# Table of density of states near the Fermi level, defect formation energy and outward shift of the neighbours for point defects in crystals that contain selenium

Calculated values of density of states near the Fermi level, defect formation energy and outward shift of the neighbours are given for 10 point defects in crystals that contain selenium. All calculations were carried out in VASP at the PBE+D3(BJ) level.

```
crystal,crystal structure,defect,DOS within 0.4 eV of the Fermi level (states/eV per atom),defect formation energy (eV),mean outward shift of neighbours (Å)
ZrHfTe2Se2,P3m1,"Zr-on-Hf antisite, cell of 24 atoms",0.25,-0.1,0.02
TaW2MoSe8,Pmm2,"Se-on-W antisite (site 1 of 2), cell of 24 atoms",0.26,3.6,0.12
TaW3Se4S4,P3m1,"S-on-W antisite (site 3 of 3), cell of 36 atoms",0.28,4.7,0.07
PtSnSe4,P-3m1,"Sn-on-Se antisite (next to 3 Sn), cell of 24 atoms",0.29,1.0,0.03
Pt5Se6S4,Cm,"Pt vacancy (site 4 of 5), cell of 29 atoms",0.33,2.9,0.08
PtTeSe,P3m1,"Te-on-Se antisite, cell of 27 atoms",0.34,0.1,0.03
Ta2Mo2SeS7,P3m1,"Mo vacancy (site 2 of 2), cell of 35 atoms",0.40,6.2,0.03
TaSnSe4,P-3m1,"Sn-on-Se antisite (next to 3 Ta), cell of 24 atoms",0.42,2.0,0.07
NbTeSe,Cm,"Se-on-Te antisite (site 1 of 3), cell of 27 atoms",0.43,-0.7,-0.01
TaMoSe2S2,P3m1,"Ta-on-Mo antisite, cell of 24 atoms",0.47,-0.5,0.03
```

In general, a higher defect formation energy goes with a larger outward shift of the neighbours in this table, although the relation does not hold for every pair. An exception to this tendency is the Mo vacancy in Ta2Mo2SeS7: its defect formation energy is higher than that of the Pt vacancy in Pt5Se6S4 (6.2 eV against 2.9 eV), yet its outward shift of the neighbours is smaller (0.03 Å against 0.08 Å). Averaged over the 3 crystals that contain tellurium, the defect formation energy is −0.2 eV. For the other crystals the average is 2.8 eV. The defect energies are calculated for neutral defects, with atoms exchanged with the pure elements.